Here 18 crystals of space group Pm-3m are set out with their bulk modulus, Debye temperature and Young's modulus. None of these figures is measured: each was computed with SevenNet-0 in SevenNet.

| crystal | bulk modulus (GPa) | elastic Debye temperature (K) | Young's modulus (GPa) |
|---|---|---|---|
| ScGa3N4 | 221.68 | 674.2 | 310.5 |
| Mn4Co8Pb3Sb | 171.16 | 234.9 | 84.7 |
| Ge4Te3Se | 61.55 | 274.7 | 91.0 |
| Gd3TiC | 62.54 | 237.1 | 79.2 |
| Co3PbC | 154.34 | 264.2 | 98.8 |
| MnInNi2 | 117.53 | 219.5 | 59.1 |
| Ba3SiS | 23.35 | 179.8 | 33.9 |
| Sb | 45.52 | 200.9 | 61.0 |
| Al4As3P | 83.52 | 389.7 | 102.5 |
| Sr3InO | 47.64 | 244.2 | 59.8 |
| CoNi3Pt8 | 211.30 | 158.4 | 62.5 |
| Ca3MgSe4 | 49.57 | 297.8 | 67.1 |
| Te | 49.06 | 105.3 | 18.4 |
| Ca3ZnS4 | 64.28 | 388.4 | 82.0 |
| Pd3PtSi8 | 121.01 | 235.5 | 55.5 |
| Ca3SnS | 46.08 | 289.6 | 57.1 |
| Ba3SiO | 41.13 | 189.2 | 40.6 |
| Ca3GeS | 51.83 | 333.7 | 63.4 |

No crystal in the table exceeds the Debye temperature of ScGa3N4, which is 674.2 K, and none falls below that of Te, which is 105.3 K. The Young's modulus and the Debye temperature broadly rise together: the crystals with a higher Young's modulus are, for the most part, those with a higher Debye temperature. Compare Mn4Co8Pb3Sb with Ca3SnS: Mn4Co8Pb3Sb has the higher Young's modulus, 84.7 GPa as against 57.1 GPa, and yet its Debye temperature (234.9 K) is lower than that of Ca3SnS (289.6 K).